## A table of volume per atom, Fermi velocity and degree of spin polarisation near the Fermi level for crystals that contain ruthenium

For this exercise we took 9 crystals that contain ruthenium and calculated their volume per atom, Fermi velocity and degree of spin polarisation near the Fermi level with PBEsol, using VASP 6.6.1. The results are in the table.

| crystal | structure | volume per atom (Å³) | mean Fermi velocity (×10⁵ m/s) | degree of spin polarisation (%) |
|---|---|---|---|---|
| AlCoNiRu | I-4m2 | 11.93 | 2.32 | 29.1 |
| CoRhRu | I4mm | 12.35 | 3.69 | 1.1 |
| NiPt2Ru | Heusler | 13.86 | 2.63 | 18.3 |
| TiTaCoRu | Pmmm | 14.22 | 3.38 | 22.6 |
| MnRu2Sn | Heusler | 14.54 | 2.76 | 90.2 |
| Ta2FeRu | P4/mmm | 14.73 | 3.79 | 38.4 |
| TaRuGe2 | Heusler | 15.01 | 2.79 | 4.0 |
| AlCoRu | half-Heusler | 15.05 | 2.42 | 1.4 |
| GdRu3 | Cu3Au type | 15.90 | 4.03 | 26.4 |

Of all the crystals, MnRu2Sn had the highest degree of spin polarisation near the Fermi level (90.2 %), while CoRhRu had the lowest (1.1 %). We looked for a trend between the Fermi velocity and the degree of spin polarisation near the Fermi level and did not find one in this table. A close look at MnRu2Sn and TaRuGe2 was useful. Their Fermi velocity was almost equal, 2.76 ×10⁵ m/s and 2.79 ×10⁵ m/s, yet the degree of spin polarisation near the Fermi level was 90.2 % for MnRu2Sn and 4.0 % for TaRuGe2.